The maximum atomic spin moment, distance to the site's neighbours and change in volume per atom of bismuth-doped crystals

The table lists the maximum atomic spin moment, distance to the site's neighbours and change in volume per atom of 9 bismuth-doped crystals. All values were calculated with rVV10 in the unnamed code.

```
crystal     crystal structure                      defect  max. spin moment of an atom (μB)  mean distance to neighbours (Å)  change in volume (%)
MoS2                      R3m  Bi-doped, cell of 36 atoms                               0.2                           2.7159                   3.8
MoO3                   P2_1/m  Bi-doped, cell of 32 atoms                               0.8                           2.0845                   1.4
W2Mo2TeSe7                 Cm  Bi-doped, cell of 48 atoms                               0.1                           2.9264                   0.3
VPt3S8                  P-3m1  Bi-doped, cell of 36 atoms                               1.3                           2.6939                   3.7
MnGe2Te4                 R-3m  Bi-doped, cell of 28 atoms                               3.4                           3.0636                   3.7
PdGeS3                   C2/m  Bi-doped, cell of 30 atoms                               0.2                           2.6649                   2.4
SiS2                   P2_1/c  Bi-doped, cell of 36 atoms                               0.2                           2.6354                   3.8
VSe2                CdI2 type  Bi-doped, cell of 27 atoms                               1.1                           2.9476                   1.7
CuSiO3                   Pmma  Bi-doped, cell of 30 atoms                               0.6                           2.1553                   4.0
```

The data give no clear trend between the distance to the site's neighbours and the maximum atomic spin moment.